### Overview of mean nearest-neighbour distance and formation energy for crystals of space group C2/m

This page gives calculated mean nearest-neighbour distance and formation energy for 14 crystals of space group C2/m. The calculations were done in UPET 0.3.1 at the PET-MAD-S 1.6 level. Keep in mind that the mean atomic mass is worked out from the formula alone.

| crystal | mean nearest-neighbour distance (Å) | formation energy (eV/atom) | mean atomic mass (u) |
|---|---|---|---|
| Zr4HfNb2N7 | 2.25 | -1.73 | 59.1 |
| Mg4ZnS5 | 2.58 | -1.50 | 32.3 |
| Ge2Sn | 2.53 | 0.04 | 88.0 |
| TiW2 | 2.72 | -0.13 | 138.5 |
| ZrTi4N5 | 2.11 | -1.96 | 35.3 |
| Al6CuRu2 | 2.56 | -0.51 | 47.5 |
| Ir2B3 | 2.02 | -0.08 | 83.4 |
| Sr2ZrAs4C | 2.76 | -0.20 | 72.3 |
| TaNbAl6 | 2.71 | -0.42 | 54.5 |
| ScAl4InN6 | 2.03 | -1.23 | 29.3 |
| Zr2Hf2CuAu | 2.89 | -0.29 | 133.3 |
| Hf5NbC6 | 2.29 | -1.07 | 88.1 |
| Zr2PtSnS8 | 2.48 | -1.10 | 62.7 |
| Mg3SbAs | 2.72 | -0.61 | 53.9 |

The highest formation energy in the table belongs to Ge2Sn (0.04 eV/atom), the lowest formation energy to ZrTi4N5 (-1.96 eV/atom). On the whole, the mean atomic mass and the formation energy go up together: a higher mean atomic mass tends to come with a higher formation energy. Zr4HfNb2N7 and Al6CuRu2 go the other way. Although the mean atomic mass of Zr4HfNb2N7 (59.1 u) is higher than that of Al6CuRu2 (47.5 u), the formation energy of Zr4HfNb2N7 (-1.73 eV/atom) is lower than that of Al6CuRu2 (-0.51 eV/atom). For Ge2Sn and Hf5NbC6 the mean atomic mass is nearly the same (88.0 u vs. 88.1 u), but the formation energy differs noticeably (0.04 eV/atom vs. -1.07 eV/atom). Crystals that contain nitrogen (3 of them) have a mean formation energy of -1.64 eV/atom, compared with -0.53 eV/atom for the others.